Take 8 crystals of space group Imm2. Their formation energy, minimum optical phonon frequency and maximum zone-centre phonon frequency without LO shift, as listed below, were obtained from MACE-MPA-0 calculations in MACE 0.3.16.

| crystal | formation energy (eV/atom) | min. optical phonon at Γ (cm⁻¹) | max. phonon at Γ, no LO shift (cm⁻¹) |
|---|---|---|---|
| Si3GeC2 | 0.13 | 151.1 | 587.92 |
| InB2P3 | -0.04 | 96.9 | 485.96 |
| Ga2B3P5 | -0.19 | 85.4 | 488.15 |
| TaVWC3 | -0.33 | 79.4 | 631.13 |
| Zr2InMo2Te8 | -0.49 | 39.8 | 201.69 |
| TiTaNbC3 | -0.74 | 143.3 | 660.45 |
| BaSrSn2S6 | -0.98 | -69.1 | 294.27 |
| HfAl2PbO6 | -2.75 | -169.7 | 732.73 |

Now compare the formation energy with the minimum optical phonon frequency. Crystals whose formation energy is higher mostly have a higher minimum optical phonon frequency too. This is a tendency, not a strict rule. Not every pair follows this. For Ga2B3P5, the formation energy is -0.19 eV/atom, above the -0.74 eV/atom of TiTaNbC3. But the minimum optical phonon frequency of Ga2B3P5 is 85.4 cm⁻¹, which is lower than the 143.3 cm⁻¹ of TiTaNbC3. In the table, Si3GeC2 has the highest formation energy. That value is 0.13 eV/atom. At the other end sits HfAl2PbO6, with -2.75 eV/atom.

If you see a negative phonon frequency below, read it as imaginary. Imaginary frequencies mean the structure is not stable. It would not stay in this form.